# Band gaps of crystals that contain tin

This table covers 10 crystals that contain tin. The columns give band gaps, calculated with r2SCAN using VASP. Structure relaxation was done separately, with PBE. The mean atomic mass comes directly from the formula, not from the calculations.

| crystal | structure | band gap (eV) | mean atomic mass (u) |
|---|---|---|---|
| Hf2SiSnO8 | Pmm2 | 4.00 | 52.6 |
| Hg2Sn2Te3Se | P4/mmm | 0.00 | 137.5 |
| Cd2SnO4 | spinel | 0.59 | 58.2 |
| Ba2TiSnO6 | Fm-3m | 3.01 | 53.7 |
| La2SnPbO6 | I4/m | 1.47 | 70.0 |
| Ge2SnPb2C | P3m1 | 0.00 | 115.1 |
| ZrHfGeSnO8 | I-4 | 3.92 | 49.1 |
| SnPbSeS | Pmm2 | 0.00 | 109.2 |
| SnO2 | P6_222 | 2.35 | 50.2 |
| GeSnSb4Se8 | Cm | 0.26 | 93.6 |

On the whole, the band gap drops as the mean atomic mass rises. Hf2SiSnO8 and ZrHfGeSnO8 go against the tendency. The mean atomic mass is higher for Hf2SiSnO8, at 52.6 u against 49.1 u. Its band gap is still larger, at 4.00 eV against 3.92 eV. The 6 crystals that contain oxygen have a mean band gap of 2.56 eV. The others average 0.07 eV.